**Films with (111) faces: calculated band gap and electron affinity**

Here we look at 8 films with (111) faces. Their band gap and electron affinity, as listed below, are results of calculations with HSE06@PBE, performed in GPAW 26.7.0. The crystal structures used here had previously been relaxed with LDA.

```
crystal        crystal structure                    film  band gap (eV)  electron affinity (eV)
Ag2O(111)                      –   8 Å, O at the surface          1.520                     4.5
Ag6SO2(111)                    –   8 Å, S at the surface          2.119                     4.2
Ag6SeO2(111)                   –  8 Å, Se at the surface          1.952                     4.1
Cs2GeCl6(111)              Fm-3m                  17.1 Å          3.488                     4.0
Cs2TeCl6(111)              Fm-3m                  17.4 Å          3.248                     3.2
K2Se(111)           antifluorite                   4.3 Å          2.716                     1.2
K2S(111)            antifluorite                   4.2 Å          2.809                     1.1
CaF2(111)               fluorite                   9.2 Å          8.854                     1.0
```

In most cases, a crystal whose band gap is larger has an electron affinity that is smaller. Not every crystal fits this picture. For Cs2GeCl6(111) the band gap is 3.488 eV, which is larger than the 2.716 eV of K2Se(111), but for K2Se(111) the electron affinity is 1.2 eV, and that of Cs2GeCl6(111), 4.0 eV, is larger.